# Calculated volume per atom, density and band gap of crystals that contain chlorine

Calculations with BLYP+D3, run in SIESTA, supplied the volume per atom, density and band gap of the 8 crystals that contain chlorine collected in the table below.

| crystal | structure | volume per atom (Å³) | density (g/cm³) | band gap (eV) |
|---|---|---|---|---|
| CdHgCl4 | C2/m | 24.997 | 5.035 | 2.45 |
| Cs2Au2I3Cl3 | Fmm2 | 39.993 | 4.762 | 0.40 |
| Ba4ClF7 | Pm | 21.248 | 4.674 | 5.89 |
| Rb2Au2I3Cl3 | Fmm2 | 38.011 | 4.596 | 0.34 |
| K2Au2I3Cl3 | Fmm2 | 37.197 | 4.282 | 0.31 |
| ZnCdCl4 | C2/m | 23.082 | 3.832 | 3.62 |
| MgCdCl4 | C2/m | 23.716 | 3.250 | 3.85 |
| Ca4ClF7 | Pm | 15.553 | 2.925 | 5.99 |

In most cases, the crystals with the larger volume per atom turn out to be the ones with the smaller band gap. Cs2Au2I3Cl3 and K2Au2I3Cl3 go against the tendency: Cs2Au2I3Cl3 has the larger volume per atom of the two (39.993 Å³ against 37.197 Å³), while its band gap is larger (0.40 eV against 0.31 eV). Replacing a single element with the next one down its group of the periodic table raises the volume per atom at every step: K2Au2I3Cl3 37.197 Å³, Rb2Au2I3Cl3 38.011 Å³, Cs2Au2I3Cl3 39.993 Å³.